## Point defects in crystals that contain tin: distance to the site's neighbours and change in volume per atom

Below, distance to the site's neighbours and change in volume per atom for 15 point defects in crystals that contain tin. All of it was calculated in GPAW at the PBE+D3(BJ) level.

| crystal | crystal structure | defect | mean distance to neighbours (Å) | change in volume (%) |
|---|---|---|---|---|
| Sn3Se5S | P3m1 | Bi-doped, cell of 36 atoms | 2.833 | 0.48 |
| TiSnS4 | P-3m1 | P-doped, −1.2% biaxial strain in the (0001) plane, cell of 24 atoms | 2.461 | −2.30 |
| TiSn2S6 | C2/m | Bi-doped, cell of 27 atoms | 2.731 | 0.04 |
| TiSn2Se6 | P-3m1 | Bi-doped, cell of 36 atoms | 2.821 | 0.47 |
| PtSnS4 | P2/m | Al-doped, cell of 24 atoms | 2.428 | −4.83 |
| MoSnSe2S2 | P3m1 | Sb-doped, cell of 24 atoms | 2.761 | 1.98 |
| GeSnS4 | P3m1 | 25% Cl | 2.681 | 6.40 |
| Sn2Se3S | P3m1 | P-doped, cell of 24 atoms | 2.642 | −2.89 |
| PtSnSe2S2 | Pm | P-doped, cell of 24 atoms | 2.517 | −3.51 |
| Sn4Se5S3 | Cm | P-doped, cell of 24 atoms | 2.604 | −2.82 |
| PtSnSe3S | P3m1 | Sb-doped, cell of 24 atoms | 2.860 | 0.55 |
| NbSnS4 | P-3m1 | Al-doped, cell of 24 atoms | 2.414 | −3.64 |
| TiSnSe2S2 | P3m1 | 25% P | 2.652 | −2.38 |
| HfSnS4 | P3m1 | 25% Sb | 2.624 | 0.41 |
| ZrSnSe4 | P2/m | Ga-doped, −3% biaxial strain in the (100) plane, cell of 24 atoms | 2.631 | −1.41 |

The largest change in volume per atom belongs to GeSnS4 with 25% Cl, at 6.40 %, and the smallest change in volume per atom to Al-doped PtSnS4, at −4.83 %. On the whole, the crystals with a larger change in volume per atom are also the ones with a larger distance to the site's neighbours. P-doped TiSnS4 breaks this: its change in volume per atom is larger than that of P-doped Sn2Se3S, −2.30 % against −2.89 %, yet its distance to the site's neighbours is smaller, 2.461 Å against 2.642 Å.